Listed below are 16 crystals that contain nitrogen with their volume per atom, density and band gap. All values were calculated with r2SCAN+rVV10 in the unnamed plane-wave code. Calculations of this kind do not show whether all of these crystals can be made, and some of them exist only on paper.

```
crystal	structure	volume per atom (Å³)	density (g/cm³)	band gap (eV)
AlB5Sb2N4	P3m1	12.3	4.3	0.00
HfN	rock salt	11.5	13.9	0.00
Ti2Nb2CN3	P4mm	10.2	6.8	0.00
Nb4WCN4	R3m	10.7	9.7	0.00
HfNbV2N4	P3m1	9.8	9.1	0.00
Cu2HN	R3m	9.4	6.2	0.00
B4As3N	P-43m	11.4	5.1	0.29
YSc5N6	C2/m	11.9	4.6	0.34
Al3B5P2N6	P3m1	13.1	2.2	0.36
GaIn2N3	Cmc2_1	14.0	6.8	0.49
B4AsN3	P-43m	7.7	4.3	1.00
Ge2SnN4	Imma	10.9	6.9	1.23
ZrTiN2Cl2	Pmm2	18.1	3.6	1.32
YAlBN3	P3m1	11.2	4.2	1.92
KCSN	Pbcm	20.2	2.0	4.44
AlN	wurtzite	10.4	3.3	4.87
```

Where the density is higher, the band gap is mostly smaller. Against this tendency, Ge2SnN4 has a higher density than AlB5Sb2N4 (6.9 g/cm³ against 4.3 g/cm³) and still a larger band gap (1.23 eV against 0.00 eV).